**The density, volume per atom and maximum atomic spin moment of crystals that contain neodymium**

The values in the table were not taken from experiment but calculated with r2SCAN in VASP 6.6.1: they gave the density, volume per atom and maximum atomic spin moment of 10 crystals that contain neodymium. We obtained the mean atomic mass from the formula of each crystal, not from the calculations.

```
crystal	mean atomic mass (u)	density (g/cm³)	volume per atom (Å³)	max. spin moment of an atom (μB)
NdS (rock salt)	88.2	6.08	24.061	3.00
NdZn2Si2 (I4/mmm)	66.2	6.12	17.973	2.96
NdSb (rock salt)	133.0	6.68	33.051	2.80
Nd2O3 (P-3m1)	67.3	7.38	15.146	2.71
Nd2CuO4 (I4/mmm)	59.4	7.49	13.174	2.63
Nd2NiO4 (I4/mmm)	58.7	7.57	12.888	2.57
NdGaO3 (cubic perovskite)	52.4	7.67	11.338	2.73
NdN (rock salt)	79.1	7.86	16.707	2.71
NdO (rock salt)	80.1	8.46	15.733	3.02
LiNdHg2 (Heusler)	138.1	9.33	24.574	3.19
```

Reading down the column, we found the largest maximum atomic spin moment for LiNdHg2 (3.19 μB) and the smallest maximum atomic spin moment for Nd2NiO4 (2.57 μB). On the whole, the mean atomic mass was higher where the maximum atomic spin moment was larger. One exception was NdZn2Si2. Its maximum atomic spin moment of 2.96 μB was larger than the 2.71 μB of NdN, but its mean atomic mass of 66.2 u was lower than the 79.1 u of NdN. We also recorded an exception for NdGaO3 against Nd2CuO4. With maximum atomic spin moment values of 2.73 μB and 2.63 μB, NdGaO3 was the one with the larger maximum atomic spin moment, but its mean atomic mass (52.4 u) was lower than that of Nd2CuO4 (59.4 u). The 5 crystals that contain oxygen had a mean maximum atomic spin moment of 2.73 μB, against 2.93 μB for the rest.